## Computed formation energies for crystals with the fluorite structure

The following table gives formation energies for 7 crystals with the fluorite structure. The values were obtained from RPA@r2SCAN calculations performed with VASP. All calculations start from geometries previously relaxed with HSE06. Mean atomic mass is included as a quantity fixed by the formula, independent of the calculations.

```
crystal  mean atomic mass (u)  formation energy (eV/atom)
SiO2                     20.0                      -1.755
CdBr2                    90.7                      -0.824
CaBr2                    66.6                      -2.343
SnO2                     50.2                      -1.655
BaBr2                    99.0                      -2.659
ZrO2                     41.1                      -3.652
CeO2                     57.4                      -3.697
```

Within this set, the formation energy shows no consistent dependence on the mean atomic mass. Among the crystals listed, CdBr2 has the highest formation energy (-0.824 eV/atom) and CeO2 the lowest (-3.697 eV/atom).